# Calculated change in volume per atom and maximum gap near the Fermi level for point defects in crystals that contain sulfur

For 12 point defects in crystals that contain sulfur, the table gives the change in volume per atom and maximum gap near the Fermi level as calculated with PBEsol using GPAW 26.7.0.

| crystal | crystal structure | defect | change in volume (%) | max. gap near the Fermi level (eV) |
|---|---|---|---|---|
| ZnS | P6_3mc | 5.56% Cl | 2.10 | 1.8 |
| Ge6TeSe2S3 | P3m1 | 5.56% Al | −0.23 | 0.2 |
| K6ZnS4 | P6_3mc | 12.5% As | 2.26 | 1.3 |
| Zn5Cd3S8 | P3m1 | 4.17% Cl | 1.60 | 0.8 |
| Li8TeS3 | Pm-3m | As-doped, cell of 48 atoms | −1.27 | 2.0 |
| Li2S | antifluorite | Cd-doped, cell of 48 atoms | 2.54 | 2.8 |
| Li5PS4Cl2 | Amm2 | 25% Bi | 12.73 | 0.9 |
| CdS | zinc blende | I-doped, cell of 32 atoms | 3.48 | 1.0 |
| NaGaS2 | I-42d | Mn-doped, cell of 32 atoms | −1.27 | 1.0 |
| Ga2HgS4 | I-4 | In-doped, cell of 35 atoms | 1.36 | 1.5 |
| TaCu3S4 | P-43m | 12.5% As | 0.72 | 1.5 |
| Zn3Te2S | P3m1 | 16.7% Sb | 1.53 | 0.5 |

Averaged over the 3 crystals that contain lithium, the change in volume per atom is 4.67 %, against 1.28 % for the rest. Sorting the table by maximum gap near the Fermi level leaves the change in volume per atom without a clear pattern.